Below are the defect formation energy and outward shift of the neighbours of 11 tungsten vacancies. Every value was computed with r2SCAN using the unnamed code.

| crystal | crystal structure | defect | defect formation energy (eV) | mean outward shift of neighbours (Å) |
|---|---|---|---|---|
| TaWN2 | P-6m2 | W vacancy, cell of 35 atoms | -2.7 | 0.060 |
| WN | P6_3/mmc | W vacancy (site 2 of 2), cell of 31 atoms | -1.6 | -0.005 |
| RuWN | P4/nmm | W vacancy, cell of 23 atoms | -1.2 | -0.034 |
| WMo3N4 | P-3m1 | W vacancy, cell of 31 atoms | -0.8 | -0.001 |
| HfNbW2C3 | R3m | W vacancy (6-fold site), cell of 27 atoms | 2.7 | 0.044 |
| Hf3W3C5 | Cm | W vacancy (site 2 of 2), cell of 32 atoms | 2.9 | 0.046 |
| TiW | P2_1/m | W vacancy, cell of 31 atoms | 3.2 | -0.037 |
| TaW2Si6 | C2/m | W vacancy, cell of 26 atoms | 3.8 | -0.062 |
| WTeSe | – | W vacancy, sheet, cell of 35 atoms | 4.1 | -0.015 |
| Ta3W4 | R3 | W vacancy (site 2 of 2), cell of 34 atoms | 4.2 | -0.058 |
| NbW2Mo2C5 | P3m1 | W vacancy (site 2 of 2), cell of 39 atoms | 5.9 | 0.106 |

- In this set, the W vacancy in TaW2Si6 has the smallest outward shift of the neighbours, at -0.062 Å, and the W vacancy in NbW2Mo2C5 the largest outward shift of the neighbours, at 0.106 Å.
- Knowing the defect formation energy of a crystal in this table tells one little about its outward shift of the neighbours.
- The 3 crystals that contain carbon have a mean outward shift of the neighbours of 0.065 Å, compared with -0.019 Å for the rest.

All defects are taken as neutral, with energies referred to the pure elements for any atoms added or removed.